**Calculated substitution energy and gap between filled and empty levels, gallium-doped crystals that contain nitrogen**

I computed substitution energy and gap between filled and empty levels for 10 gallium-doped crystals that contain nitrogen with PBEsol, using Quantum ESPRESSO. The results are in the table.

```
crystal,crystal structure,defect,substitution energy (eV),gap between filled and empty levels (eV)
Si2Ge3SnN8,Pm,"Ga-doped, cell of 28 atoms",2.917,0.00
YSc2InN4,Pmmm,"Ga-doped, cell of 32 atoms",-0.422,0.59
Sc3Al2N5,R-3m,"Ga-doped, cell of 40 atoms",2.246,0.46
Ca2ZnN2,I4/mmm,"Ga-doped, cell of 25 atoms",0.226,0.00
AlN,P6_3/mmc,"Ga-doped, cell of 32 atoms",2.263,3.08
Si2GeN4,Cc,"Ga-doped, cell of 28 atoms",0.790,0.00
Ge2SiN4,Cc,"Ga-doped, cell of 28 atoms",0.804,0.00
YScInN3,P3m1,"Ga-doped, cell of 24 atoms",-0.175,1.00
InAlN2,I-42d,"Ga-doped, cell of 40 atoms",1.796,1.29
Al2InN3,P3m1,"Ga-doped, cell of 36 atoms",1.712,0.63
```

The gap between filled and empty levels and the substitution energy show no clear connection here. The defects are neutral, and their energies are for atoms exchanged with the pure elements.